# Table of substitution energy and gap between filled and empty levels for selenium-doped crystals

This table holds calculated substitution energy and gap between filled and empty levels for 13 selenium-doped crystals. The method was r2SCAN, run in VASP 6.6.1.

```
crystal    crystal structure                      defect  substitution energy (eV)  gap between filled and empty levels (eV)
PbO2                    Pa-3  Se-doped, cell of 24 atoms                     3.195                                     0.000
MgGeAs2                I-42d  Se-doped, cell of 32 atoms                     1.983                                     0.549
Al4As3P                  R3m  Se-doped, cell of 32 atoms                     0.761                                     0.000
ZrSiS                 P4/nmm  Se-doped, cell of 24 atoms                     0.577                                     0.000
CdGeP2                 I-42d  Se-doped, cell of 32 atoms                     0.409                                     0.000
ZrHfSn2S8               C2/m  Se-doped, cell of 24 atoms                     0.291                                     0.597
Zn2HgS3                 P3m1  Se-doped, cell of 36 atoms                     0.222                                     0.579
GaAs                    Pa-3  Se-doped, cell of 32 atoms                     0.175                                     0.000
BaS2                    C2/c  Se-doped, cell of 24 atoms                     0.164                                     1.822
MgCd5S6                 P3m1  Se-doped, cell of 36 atoms                     0.143                                     1.727
GeSnTeS                  R3m  Se-doped, cell of 28 atoms                    -0.287                                     0.578
GaCuTe2                I-42d  Se-doped, cell of 32 atoms                    -0.314                                     0.672
ZnTe             zinc blende  Se-doped, cell of 32 atoms                    -0.424                                     1.738
```

The substitution energy ranges from -0.424 eV for Se-doped ZnTe to 3.195 eV for Se-doped PbO2. In most pairs of crystals, the one with the larger gap between filled and empty levels has the lower substitution energy. Se-doped MgGeAs2 and Se-doped CdGeP2 break the tendency. With 0.549 eV, the gap between filled and empty levels of Se-doped MgGeAs2 is larger than the 0.000 eV of Se-doped CdGeP2. Its substitution energy, 1.983 eV, is higher than the 0.409 eV of Se-doped CdGeP2. Another counterexample is Se-doped BaS2 compared with Se-doped GaCuTe2. Se-doped BaS2 has the larger gap between filled and empty levels (1.822 eV vs. 0.672 eV). Its substitution energy is higher (0.164 eV vs. -0.314 eV). 3 crystals in the table contain tellurium. Their mean substitution energy is -0.342 eV. The others average 0.792 eV.